Calculated mean nearest-neighbour distance and electron affinity of single layers

We calculated the mean nearest-neighbour distance and electron affinity of 16 single layers with rSCAN, using GPAW, and the results are given below.

<table>
<tr><th>crystal</th><th>mean nearest-neighbour distance (Å)</th><th>electron affinity (eV)</th></tr>
<tr><td>CuF2</td><td>1.91</td><td>6.467</td></tr>
<tr><td>HfPtS4</td><td>2.44</td><td>5.367</td></tr>
<tr><td>HfTeSe</td><td>2.74</td><td>4.780</td></tr>
<tr><td>ZnCdF4</td><td>2.07</td><td>4.489</td></tr>
<tr><td>WMoS4</td><td>2.40</td><td>4.326</td></tr>
<tr><td>ZnCdI4</td><td>2.90</td><td>3.984</td></tr>
<tr><td>CdI2</td><td>3.01</td><td>3.825</td></tr>
<tr><td>CdCl2</td><td>2.64</td><td>3.784</td></tr>
<tr><td>GaTe</td><td>2.55</td><td>3.778</td></tr>
<tr><td>AlBAs2</td><td>2.05</td><td>3.576</td></tr>
<tr><td>ZnCdBr4</td><td>2.66</td><td>3.519</td></tr>
<tr><td>ZnCdCl4</td><td>2.50</td><td>3.452</td></tr>
<tr><td>CaI2</td><td>3.15</td><td>2.745</td></tr>
<tr><td>MgI2</td><td>2.94</td><td>2.567</td></tr>
<tr><td>SnO</td><td>2.22</td><td>2.482</td></tr>
<tr><td>PbO</td><td>2.31</td><td>1.852</td></tr>
</table>

The mean nearest-neighbour distance and the electron affinity did not appear to be related in any clear way here. For electron affinity, the extremes were CuF2 at 6.467 eV and PbO at 1.852 eV.